### Results for crystals that contain nickel: minimum optical phonon frequency, elastic constant C12, maximum zone-centre phonon frequency without LO shift and volume per atom

Below are minimum optical phonon frequency, elastic constant C12, maximum zone-centre phonon frequency without LO shift and volume per atom of 15 crystals that contain nickel, all computed with PET-OMat-S using UPET 0.3.1.

```
crystal	min. optical phonon at Γ (cm⁻¹)	C12 (GPa)	max. phonon at Γ, no LO shift (cm⁻¹)	volume per atom (Å³)
In2Ni2Bi (P3m1)	34	62.9	187.39	19.921
Al9Ni2Pt (P4/mmm)	38	79.9	362.65	14.347
BaZrNi10 (P6/mmm)	77	109.5	341.71	13.820
CoNi4AgSn2 (R3m)	46	120.5	214.09	14.015
V3Ni2 (I4/mmm)	110	125.8	298.53	12.188
MnInNiPd (F-43m)	117	127.0	190.13	15.255
AlNi2Ge (Heusler)	137	138.3	283.58	12.241
V8Co3Ni (Pm-3m)	-57	142.9	277.15	14.251
AlFeCoNi (P4mm)	183	149.0	330.74	11.774
MnCoNi3Pt3 (P-4m2)	86	151.2	237.79	13.095
CoNi6Pd (R-3m)	63	152.0	253.05	11.507
NbNi4Sn (F-43m)	-42	156.6	369.61	13.298
Co3Ni4Ge4 (P3m1)	54	172.8	312.58	12.371
NiPdSi (P6_3/mmc)	-103	186.4	363.03	12.681
Ni5B (I4/mmm)	25	239.5	676.56	10.377
```

The elastic constant C12 spans from 62.9 GPa for In2Ni2Bi to 239.5 GPa for Ni5B. A larger volume per atom mostly goes with a lower elastic constant C12. Compared with V3Ni2, NbNi4Sn has a larger volume per atom (13.298 Å³, 12.188 Å³) and still a higher elastic constant C12 (156.6 GPa, 125.8 GPa). Compared with AlFeCoNi, NiPdSi too has a larger volume per atom (12.681 Å³ to 11.774 Å³) and yet a higher elastic constant C12 (186.4 GPa to 149.0 GPa).

A negative entry in this table stands for an imaginary phonon frequency and shows that the structure is unstable as given.